**Calculated maximum gap near the Fermi level, outward shift of the neighbours and maximum shift of a host atom for point defects in crystals that contain aluminium**

All values in the table are calculated results: the maximum gap near the Fermi level, outward shift of the neighbours and maximum shift of a host atom of 16 point defects in crystals that contain aluminium, obtained with PBE in VASP 6.6.1.

| crystal | crystal structure | defect | max. gap near the Fermi level (eV) | mean outward shift of neighbours (Å) | max. shift of a host atom (Å) |
|---|---|---|---|---|---|
| AlGa5As3P3 | Pm | As vacancy (site 2 of 3), cell of 23 atoms | 0.28 | -0.17 | 0.596 |
| Al2SbAs | P-4m2 | As vacancy, cell of 31 atoms | 0.34 | -0.24 | 0.291 |
| AlInO3 | R32 | O vacancy (2-fold site), cell of 39 atoms | 1.42 | 0.29 | 0.286 |
| Al3Ga2InN6 | Cm | Ga vacancy (site 1 of 2), cell of 35 atoms | 1.33 | 0.20 | 0.285 |
| AlIn3O6 | R3 | Al-on-In antisite (site 1 of 3), cell of 40 atoms | 1.57 | -0.18 | 0.250 |
| Al3InSb4 | P-43m | Al-on-Sb antisite, cell of 32 atoms | 0.54 | -0.12 | 0.246 |
| AlGa3In4N8 | P-4 | Al-on-In antisite (site 1 of 3), cell of 32 atoms | 0.62 | -0.22 | 0.218 |
| YAl2InN4 | P-42m | Y vacancy, cell of 31 atoms | 0.51 | 0.09 | 0.145 |
| Al2GaN3 | Cm | N vacancy (site 3 of 6), cell of 23 atoms | 1.98 | -0.06 | 0.126 |
| AlGa4P5 | Imm2 | Al-on-P antisite (next to 4 Ga), cell of 30 atoms | 0.88 | 0.09 | 0.115 |
| AlIn3P4 | P-43m | P-on-In antisite, cell of 32 atoms | 0.51 | -0.11 | 0.108 |
| GaAlP2 | R3m | P-on-Al antisite, cell of 28 atoms | 1.01 | 0.05 | 0.089 |
| Sr2TaAlO6 | Fm-3m | Sr vacancy, cell of 39 atoms | 3.74 | 0.07 | 0.076 |
| LaAlO3 | R-3c | O vacancy, cell of 39 atoms | 2.19 | 0.01 | 0.055 |
| AlGa5N6 | Cm | Al-on-Ga antisite (site 1 of 5), cell of 24 atoms | 2.20 | -0.05 | 0.054 |
| AlF3 | ReO3 type | Al vacancy, cell of 31 atoms | 7.15 | 0.02 | 0.022 |

In general, the maximum shift of a host atom goes down as the maximum gap near the Fermi level goes up, although not in every case. This does not hold for the O vacancy in AlInO3 and the P-on-In antisite in AlIn3P4, though: the maximum gap near the Fermi level of the O vacancy in AlInO3 is larger (1.42 eV compared with 0.51 eV), yet its maximum shift of a host atom is larger than that of the P-on-In antisite in AlIn3P4 (0.286 Å compared with 0.108 Å).

The Ga vacancy in Al3Ga2InN6 compared with the Y vacancy in YAl2InN4 does not follow the tendency either. With 1.33 eV against 0.51 eV, the Ga vacancy in Al3Ga2InN6 has the larger maximum gap near the Fermi level, yet the Ga vacancy in Al3Ga2InN6 has a maximum shift of a host atom of 0.285 Å, which is larger than the 0.145 Å we got for the Y vacancy in YAl2InN4. The largest maximum shift of a host atom we found belongs to the As vacancy in AlGa5As3P3, at 0.596 Å. The smallest belongs to the Al vacancy in AlF3, at 0.022 Å.